Below are SevenNet-l3i5 values of substitution energy and distance to the site's neighbours for 9 point defects in crystals that contain nitrogen, obtained with SevenNet.

```
crystal	crystal structure	defect	substitution energy (eV)	mean distance to neighbours (Å)
Na3N	P6/mmm	C-doped, cell of 32 atoms	2.32	2.56
HfNb2CN2	P-3m1	Si-doped, cell of 24 atoms	2.15	2.48
Zr3CN	R3c	F-doped, cell of 30 atoms	-1.94	2.41
Sc3InN4	R-3m	O-doped, cell of 32 atoms	-2.80	2.35
Ti4C3N	R-3m	Cl-doped, cell of 32 atoms	2.26	2.31
HfTi2NbN4	P3m1	Zr-doped, cell of 32 atoms	0.12	2.24
HfTi4N5	R-3m	O-doped, cell of 40 atoms	-1.33	2.23
Ga5InN6	Cm	O-doped, cell of 36 atoms	-1.84	2.11
Si3Ge3N8	Pm	Ga-doped, cell of 28 atoms	3.14	1.91
```

The distance to the site's neighbours is largest for C-doped Na3N, at 2.56 Å, and smallest for Ga-doped Si3Ge3N8, at 1.91 Å. Across the table, the distance to the site's neighbours gives little indication of the substitution energy. All defects are neutral. Their energies are for atom exchange with the pure elements.